Comparing effective electron mass, minimum direct gap and volume per atom across crystals that contain zinc

Here we have calculated the effective electron mass, minimum direct gap and volume per atom for 10 crystals that contain zinc, using PBE+D3(BJ) as the method and VASP as the program, and collected the results in a table.

| crystal | electron mass (mₑ) | minimum direct gap (eV) | volume per atom (Å³) |
|---|---|---|---|
| MgZn2HgTe4 (P-4m2) | 0.1 | 0.805 | 31.015 |
| ZnCl2 (Ibam) | 0.5 | 4.149 | 26.049 |
| MgZnBr4 (P2/m) | 0.3 | 3.396 | 25.721 |
| Zn2PI (P3m1) | 0.2 | 0.814 | 25.234 |
| ZnCdBr2Cl2 (Cm) | 0.3 | 3.273 | 25.212 |
| ZnCdP2S6 (C2) | 0.3 | 2.438 | 20.417 |
| ZnSn7O8 (Pmm2) | 0.4 | 1.396 | 17.437 |
| ZnSnO2 (P4/nmm) | 0.4 | 1.485 | 14.832 |
| ZnSnO3 (C2/m) | 0.2 | 1.534 | 13.587 |
| MgZnO2 (Pmn2_1) | 0.3 | 1.796 | 12.489 |

Knowing the volume per atom of a crystal in this table does not tell us much about its effective electron mass, since the two show no clear relation here. If we sort the table by volume per atom, MgZn2HgTe4 comes out on top with 31.015 Å³, and MgZnO2 sits at the bottom with 12.489 Å³. Looking only at the volume per atom, we could hardly tell ZnCl2 (26.049 Å³) from MgZnBr4 (25.721 Å³). Their effective electron mass, on the other hand, is clearly different, with 0.5 mₑ and 0.3 mₑ.